### Computed maximum zone-centre phonon frequency without LO shift, bulk modulus and mean nearest-neighbour distance of selected crystals that contain sulfur

For 12 crystals that contain sulfur, the maximum zone-centre phonon frequency without LO shift, bulk modulus and mean nearest-neighbour distance were calculated with UPET at the PET-OMat-S+D3(BJ) level. The results are given in the table. It should be kept in mind that the synthesis of all these crystals is not demonstrated by such calculations, and some are known only on paper.

| crystal | structure | max. phonon at Γ, no LO shift (cm⁻¹) | bulk modulus (GPa) | mean nearest-neighbour distance (Å) |
|---|---|---|---|---|
| Sb4Te3S3 | Cm | 235.4 | 29.2 | 2.80 |
| Hg2SeS | Pmc2_1 | 254.5 | 50.6 | 2.59 |
| ZrHfSe3S | Cm | 293.6 | 38.0 | 2.61 |
| CdS | wurtzite | 296.3 | 58.5 | 2.54 |
| BiSbS2I2 | Pmn2_1 | 310.2 | 21.7 | 2.77 |
| Zn7Se2S5 | R3m | 336.3 | 71.9 | 2.35 |
| Sc2Zn2S5 | P-3m1 | 377.7 | 54.9 | 2.50 |
| W5Se4S6 | Cm | 415.2 | 57.3 | 2.44 |
| Mo4Te3Se4S | P3m1 | 422.8 | 55.7 | 2.56 |
| Al8Se5S3 | Pm | 470.6 | 29.7 | 2.38 |
| Be3HgSeS3 | P3m1 | 652.0 | 78.5 | 2.15 |
| H2C9S2Br2N2 | P-1 | 3120.2 | 15.0 | 1.40 |

The maximum zone-centre phonon frequency without LO shift ranges from 235.4 cm⁻¹ for Sb4Te3S3 to 3120.2 cm⁻¹ for H2C9S2Br2N2. A tendency is observed for the maximum zone-centre phonon frequency without LO shift to be lower where the mean nearest-neighbour distance is larger. Mo4Te3Se4S goes against this: its mean nearest-neighbour distance is larger than that of Zn7Se2S5 (2.56 Å against 2.35 Å), yet its maximum zone-centre phonon frequency without LO shift is higher (422.8 cm⁻¹ against 336.3 cm⁻¹).